## Calculated ionisation energy, minimum direct gap and electron affinity of films that contain oxygen

The calculations covered 9 films that contain oxygen. They were done in SIESTA with PBEsol+D3. The table records the ionisation energy, minimum direct gap and electron affinity for each. Before these calculations, the structures were relaxed with PBEsol.

<table>
<tr><th>crystal</th><th>crystal structure</th><th>film</th><th>ionisation energy (eV)</th><th>minimum direct gap (eV)</th><th>electron affinity (eV)</th></tr>
<tr><td>SiO2(0001)</td><td>P3_221</td><td>7.3 Å</td><td>8.562</td><td>3.728</td><td>4.9</td></tr>
<tr><td>GaInO3(001)</td><td>C2/m</td><td>11.8 Å</td><td>6.441</td><td>0.569</td><td>5.9</td></tr>
<tr><td>KBrO3(11-20)</td><td>–</td><td>12 Å, O at the surface</td><td>6.311</td><td>3.885</td><td>2.4</td></tr>
<tr><td>LiAlO2(001)</td><td>P4_12_12</td><td>4.7 Å</td><td>6.160</td><td>3.541</td><td>2.6</td></tr>
<tr><td>ZnGeO3(11-20)</td><td>R3c</td><td>10.1 Å</td><td>6.959</td><td>1.098</td><td>5.9</td></tr>
<tr><td>Al2O3(11-20)</td><td>R-3c</td><td>9.5 Å</td><td>7.016</td><td>3.208</td><td>3.8</td></tr>
<tr><td>GaBiO3(11-20)</td><td>R3c</td><td>5.5 Å</td><td>5.061</td><td>2.507</td><td>2.6</td></tr>
<tr><td>SiGeO4(001)</td><td>P2_1/c</td><td>9.4 Å</td><td>7.069</td><td>2.470</td><td>4.6</td></tr>
<tr><td>CdSe2O5(001)</td><td>C2/c</td><td>13.1 Å</td><td>6.562</td><td>3.110</td><td>3.6</td></tr>
</table>

- A similar minimum direct gap did not mean a similar electron affinity. GaBiO3(11-20) and SiGeO4(001) had minimum direct gap values of 2.507 eV and 2.470 eV, but electron affinity values of 2.6 eV and 4.6 eV.
- Minimum direct gap and electron affinity tended to move in opposite directions. A larger minimum direct gap usually came with a smaller electron affinity.
- Compare SiO2(0001) with GaBiO3(11-20). The minimum direct gap of SiO2(0001) was 3.728 eV, that of GaBiO3(11-20) was 2.507 eV. The electron affinity came to 4.9 eV and 2.6 eV. So the electron affinity of SiO2(0001) was larger, against the tendency.